# Crystals with the half-Heusler structure: longitudinal speed of sound, Young's modulus and lattice parameter a

Using CP2K with PBE, the longitudinal speed of sound, Young's modulus and lattice parameter a were calculated for 14 crystals with the half-Heusler structure. The table below shows what came out. The column with the mean atomic mass is different from the others, because it depends only on the formula and not on any calculation.

| crystal | longitudinal speed of sound (km/s) | Young's modulus (GPa) | a (Å) | mean atomic mass (u) |
|---|---|---|---|---|
| ZrCoP | 6.5 | 209.48 | 5.71 | 60 |
| ZrCoAs | 5.9 | 204.54 | 5.85 | 75 |
| CoNiSi | 5.2 | 39.70 | 5.38 | 49 |
| TaFeSb | 5.1 | 223.44 | 5.97 | 120 |
| AlGaCu | 5.1 | 104.72 | 5.80 | 53 |
| HfNiGe | 5.0 | 209.62 | 5.86 | 103 |
| TaRuSb | 4.9 | 184.55 | 6.21 | 135 |
| TiOsTe | 4.8 | 158.65 | 6.19 | 122 |
| LiZnAs | 4.8 | 95.62 | 5.98 | 49 |
| HfPtSi | 4.7 | 183.42 | 6.09 | 134 |
| MnIrSb | 4.2 | 112.99 | 6.15 | 123 |
| YPdBi | 3.8 | 98.24 | 6.76 | 135 |
| MnPtSb | 3.8 | 83.60 | 6.28 | 124 |
| LaPtBi | 3.4 | 88.97 | 7.00 | 181 |

As a rule, crystals with a larger lattice parameter a have a lower longitudinal speed of sound, though the rule does not hold in every case. TaRuSb does not follow this pattern. Its lattice parameter a of 6.21 Å is larger than the 6.09 Å of HfPtSi, yet its longitudinal speed of sound, 4.9 km/s, is higher than that of HfPtSi (4.7 km/s). Of all the crystals in the table, ZrCoP has the highest longitudinal speed of sound, at 6.5 km/s, and LaPtBi has the lowest longitudinal speed of sound, at 3.4 km/s. The 3 crystals that contain cobalt have a mean longitudinal speed of sound of 5.9 km/s, while the rest have a mean of 4.5 km/s.